# Calculated values of density of states near the Fermi level and substitution energy for titanium-doped crystals

Listed below are the density of states near the Fermi level and substitution energy of 10 titanium-doped crystals, each computed at the PBE level with CP2K 2026.2.

```
crystal,crystal structure,defect,DOS within 0.4 eV of the Fermi level (states/eV per atom),substitution energy (eV)
ZrHfCN,P4/mmm,"Ti-doped, cell of 32 atoms",0.240,0.684
Zr2HfCN2,P3m1,"Ti-doped, cell of 24 atoms",0.307,0.604
HfTa2C3,P-3m1,"Ti-doped, cell of 24 atoms",0.298,0.405
Nb5C2N3,Cm,"Ti-doped, cell of 30 atoms",0.490,0.020
NbCr2,cubic Laves,"Ti-doped, cell of 24 atoms",0.928,-0.059
Nb2C,CdI2 type,"Ti-doped, cell of 27 atoms",0.543,-0.229
TaNbCN,P3m1,"Ti-doped, cell of 36 atoms",0.400,-0.573
Ta5NbC6,P2/m,"Ti-doped, cell of 24 atoms",0.319,-0.661
Ta3Ru5B2,P4/mbm,"Ti-doped, cell of 40 atoms",0.222,-0.852
VMoN2,P-3m1,"Ti-doped, cell of 32 atoms",0.445,-2.355
```

Of the crystals in the table, Ti-doped NbCr2 had the highest density of states near the Fermi level (0.928 states/eV per atom) and Ti-doped Ta3Ru5B2 the lowest density of states near the Fermi level (0.222 states/eV per atom). In this set of crystals, the density of states near the Fermi level varied without any apparent dependence on the substitution energy. The mean density of states near the Fermi level was 0.536 states/eV per atom among the 5 crystals that contain niobium and 0.302 states/eV per atom among those that did not. All defects were neutral, and their energies refer to atoms exchanged with the pure elements.